For 6 crystals of space group P4/mmm, the minimum direct gaps listed here come from calculations with vdW-DF, carried out in SIESTA 5.4.2. All values refer to crystal structures that were relaxed beforehand with LDA. One column stands apart: the mean atomic mass is read off the formula, not obtained from the calculations.

| crystal | mean atomic mass (u) | minimum direct gap (eV) |
|---|---|---|
| KLaTi2O6 | 37.0 | 2.168 |
| KLaSn2O6 | 51.1 | 2.236 |
| La2ScAlO6 | 44.6 | 3.139 |
| KLaZr2O6 | 45.6 | 3.319 |
| KLaHf2O6 | 63.1 | 3.798 |
| BaSrHf2O6 | 67.8 | 4.057 |

As a rule, crystals with a higher mean atomic mass here also have a larger minimum direct gap, though the pattern is not without exceptions. The comparison between KLaSn2O6 and La2ScAlO6 breaks the pattern. The mean atomic mass is 51.1 u for KLaSn2O6 and 44.6 u for La2ScAlO6, but the minimum direct gap of KLaSn2O6, 2.236 eV, is smaller than the 3.139 eV found for La2ScAlO6.

The largest minimum direct gap in the table belongs to BaSrHf2O6, at 4.057 eV, while KLaTi2O6 sits at the other end with 2.168 eV. Replacing a single element with the next one down its group of the periodic table raises the minimum direct gap at every step: KLaTi2O6 2.168 eV, KLaZr2O6 3.319 eV, KLaHf2O6 3.798 eV.